## Table of change in volume per atom and distance to the site's neighbours for point defects in crystals that contain mercury

Below you find the change in volume per atom and distance to the site's neighbours of 10 point defects in crystals that contain mercury. None of these values were measured. They were calculated with r2SCAN in the unnamed code.

```
crystal     crystal structure                                              defect  change in volume (%)  mean distance to neighbours (Å)
InHg                     R-3m  6.25% Si, +2.4% biaxial strain in the (0001) plane                -1.685                            2.856
MgCdHg3S5                Imm2                                            16.7% Ag                -1.201                            2.518
MgZn3Hg2S6                 Cm                          Cu-doped, cell of 24 atoms                -0.893                            2.289
CdHg3Te4                 Pmm2                                            16.7% Ga                -0.527                            2.721
GaHgSbTe                  R3m                                            6.25% Se                -0.493                            2.678
MgHgTe2                 I-42d                                              10% Ag                -0.347                            2.769
ZnHgSn2Sb4                I-4                                            12.5% Tl                 0.694                            2.896
HgCdTe2                    Cm                          In-doped, cell of 36 atoms                 1.057                            2.858
HgTe              zinc blende                                             12.5% I                 3.796                            3.183
HgS               zinc blende                                            12.5% Cl                 3.849                            2.875
```

The distance to the site's neighbours and the change in volume per atom tend to move together. Where the distance to the site's neighbours is larger, the change in volume per atom is usually larger too. A few crystals may not follow this. Be careful with this trend. For InHg with 6.25% Si, the distance to the site's neighbours is 2.856 Å and the change in volume per atom is -1.685 %. For GaHgSbTe with 6.25% Se, the distance to the site's neighbours is 2.678 Å and the change in volume per atom is -0.493 %. Here the larger distance to the site's neighbours comes with a change in volume per atom that is smaller.